We calculated the electron affinity, minimum direct gap and ionisation energy of 8 films that contain sulfur. The method was HISS. The program was the unnamed code. The results are collected in the table below. Before these calculations, the structures were relaxed. The method used for that step was HSE06.

| crystal | crystal structure | film | electron affinity (eV) | minimum direct gap (eV) | ionisation energy (eV) |
|---|---|---|---|---|---|
| BeAg2SnS4(100) | I-4 | 5.6 Å | 3.3 | 3.3 | 6.45 |
| Sc2TeS2(010) | Immm | 5.1 Å | 3.4 | 3.2 | 6.47 |
| GaAg2BS4(100) | I-4 | 8.2 Å | 3.6 | 3.2 | 6.78 |
| BaTiS4(001) | C2/c | 11.1 Å | 3.5 | 2.8 | 6.14 |
| InAg2BS4(100) | I-4 | 5.5 Å | 3.7 | 2.5 | 6.25 |
| Cd3Hg2SeS4(100) | I-4m2 | 6.3 Å | 4.0 | 2.2 | 6.20 |
| CdHg2Se2S(100) | Cmc2_1 | 12.8 Å | 4.6 | 1.9 | 6.47 |
| Bi2SO2(001) | Pnnm | 9.5 Å | 3.8 | 1.7 | 5.39 |

Now compare the minimum direct gap with the electron affinity. Crystals with a larger minimum direct gap mostly have a smaller electron affinity. This is a tendency, not a strict rule. Be careful with this trend. For GaAg2BS4(100), the minimum direct gap is 3.2 eV and the electron affinity is 3.6 eV. For BaTiS4(001), the minimum direct gap is 2.8 eV and the electron affinity is 3.5 eV. Here the larger minimum direct gap comes with an electron affinity that is larger. Which crystal has the largest electron affinity? The answer is CdHg2Se2S(100), with 4.6 eV. The smallest electron affinity is found for BeAg2SnS4(100), with 3.3 eV.